For 7 crystals of space group Imm2 that contain nitrogen, the table gives the volume per atom, net spin moment per atom and degree of spin polarisation near the Fermi level as calculated with PBEsol in Quantum ESPRESSO 7.5.

| crystal | volume per atom (Å³) | net moment per atom (μB) | degree of spin polarisation (%) |
|---|---|---|---|
| TaNbCrN3 | 9.904 | 0.4 | 40.2 |
| NbCrWN3 | 9.724 | 0.5 | 29.7 |
| ZrHfVN3 | 10.941 | 0.2 | 20.3 |
| ZrNbVN3 | 10.350 | 0.1 | 19.8 |
| HfVN2 | 10.160 | 0.2 | 16.2 |
| V4Co4N | 10.731 | 0.1 | 10.3 |
| V4Mn4N | 10.955 | 0.2 | 7.9 |

- Degree of spin polarisation near the Fermi level and volume per atom mostly run opposite: a higher degree of spin polarisation near the Fermi level usually comes with a smaller volume per atom.
- One exception is ZrHfVN3 compared with HfVN2: a higher degree of spin polarisation near the Fermi level (20.3 % against 16.2 %), but a larger volume per atom (10.941 Å³ against 10.160 Å³).
- Of all entries, V4Mn4N has the largest volume per atom (10.955 Å³) and NbCrWN3 the smallest volume per atom (9.724 Å³).